Crystals of space group P4_12_12: mean nearest-neighbour distance, density and band gap

The mean nearest-neighbour distance, density and band gap of 6 crystals of space group P4_12_12 were calculated with r2SCAN-L in VASP, and the results are collected in the following table. The mean atomic mass is not a result of the calculations but follows directly from the chemical formula.

\begin{tabular}{lrrrr}
\hline
crystal & mean nearest-neighbour distance (Å) & mean atomic mass (u) & density (g/cm³) & band gap (eV) \\
\hline
GeTe2 & 2.6029 & 109.3 & 5.2 & 0.5 \\
GeSe2 & 2.3631 & 76.9 & 4.6 & 1.2 \\
GeS2 & 2.2166 & 45.6 & 3.2 & 1.9 \\
GeO2 & 1.7578 & 34.9 & 4.0 & 3.6 \\
SiO2 & 1.6148 & 20.0 & 2.4 & 6.0 \\
CO2 & 1.3781 & 14.7 & 3.2 & 6.8 \\
\hline
\end{tabular}

In this table, the sequence of crystals ordered by mean atomic mass matches the sequence ordered by mean nearest-neighbour distance in every position.